This table contains calculated values of the electron affinity and maximum atomic spin moment for 8 sheets that contain bromine. The calculations were made with PBEsol in Quantum ESPRESSO.

```
crystal     electron affinity (eV)  max. spin moment of an atom (μB)
MnCdBr2Cl2                   4.350                              4.34
MnCdBr3Cl                    4.350                              4.33
MnCdBr4                      4.384                              4.39
CrBr3                        4.588                              2.77
CrBr2Cl                      4.642                              2.67
CrSBr                        5.279                              2.68
MgNiBr3Cl                    5.346                              1.39
CrFeBr6                      6.051                              3.78
```

Crystals with a larger maximum atomic spin moment tend to have a smaller electron affinity. This does not hold for CrFeBr6 and CrBr2Cl. The maximum atomic spin moment of CrFeBr6 is larger, 3.78 μB against 2.67 μB, while its electron affinity is larger, 6.051 eV against 4.642 eV. A maximum atomic spin moment of 4.39 μB is calculated for MnCdBr4, the largest value in the table. The smallest, 1.39 μB, belongs to MgNiBr3Cl.